## Calculated maximum shift of a host atom and density of states near the Fermi level of oxygen interstitials

The table below gives the maximum shift of a host atom and density of states near the Fermi level of 15 oxygen interstitials. All values were calculated with PBEsol in Quantum ESPRESSO.

```
crystal     crystal structure                                                                   defect  max. shift of a host atom (Å)  DOS within 0.4 eV of the Fermi level (states/eV per atom)
WMoN2                    P3m1                                         O interstitial, cell of 33 atoms                          0.333                                                      0.341
Al                        fcc                                         O interstitial, cell of 28 atoms                          0.135                                                      0.378
RuB2                     Pmmn                                         O interstitial, cell of 25 atoms                          0.379                                                      0.256
TiGa                   P4/mmm                                         O interstitial, cell of 33 atoms                          0.230                                                      0.675
TiN                      Immm  O interstitial, +1% biaxial strain in the (110) plane, cell of 33 atoms                          0.296                                                      0.416
Ti2O                CdI2 type                                         O interstitial, cell of 28 atoms                          0.092                                                      0.470
ZrTa4C5                  I4/m                                         O interstitial, cell of 31 atoms                          0.540                                                      0.279
ZnCu2                  I4/mmm                                         O interstitial, cell of 28 atoms                          0.223                                                      0.266
RuO2                 P4_2/mnm                                         O interstitial, cell of 25 atoms                          0.679                                                      0.626
Ti                     P6/mmm                                         O interstitial, cell of 37 atoms                          0.121                                                      1.058
ZrHfMo2Si2             Pmc2_1                                         O interstitial, cell of 25 atoms                          0.168                                                      0.453
CuO                  P4_2/mmc                                         O interstitial, cell of 33 atoms                          0.689                                                      0.511
Si2GeC                    R3m                                         O interstitial, cell of 29 atoms                          0.225                                                      0.147
MoN                  P6_3/mmc                                         O interstitial, cell of 33 atoms                          0.327                                                      0.362
CuPt2W                 P4/mmm                                         O interstitial, cell of 33 atoms                          0.219                                                      0.524
```

In this table, the density of states near the Fermi level and the maximum shift of a host atom show no clear relation. The mean density of states near the Fermi level is 0.655 states/eV per atom for the 4 crystals that contain titanium and 0.377 states/eV per atom for all others.